Densities of states near the Fermi level of crystals that contain palladium

For 8 crystals that contain palladium I computed the densities of states near the Fermi level with LDA (VWN) in FLEUR, and the results are collected in the table below. The crystal structures were relaxed beforehand with PBEsol. The mean atomic mass is included for reference and follows from the formula, not from any calculation.

```
crystal            DOS within 0.2 eV of the Fermi level (states/eV per atom)  mean atomic mass (u)
NiPd (WC type)                                                         1.951                    83
CoNi4Pd5 (P-6m2)                                                       1.710                    83
PdRu (P4/mmm)                                                          1.476                   104
MnFeCoPd (P4mm)                                                        1.204                    69
ZrTi2PdSi4 (Pmmm)                                                      0.641                    51
NiPdSi (P3m1)                                                          0.490                    64
TiPdSi2 (Pmc2_1)                                                       0.440                    53
ZnAl6Pd (Pmmm)                                                         0.347                    42
```

- The density of states near the Fermi level spans from 0.347 states/eV per atom for ZnAl6Pd up to 1.951 states/eV per atom for NiPd.
- On the whole, a higher mean atomic mass goes along with a higher density of states near the Fermi level in this set.
- The trend breaks for PdRu relative to NiPd, where a higher mean atomic mass (104 u rather than 83 u) comes with a density of states near the Fermi level that is lower, namely 1.476 states/eV per atom rather than 1.951 states/eV per atom.
- Splitting the table, the 3 crystals that contain silicon come to a mean density of states near the Fermi level of 0.524 states/eV per atom, and the others to 1.338 states/eV per atom.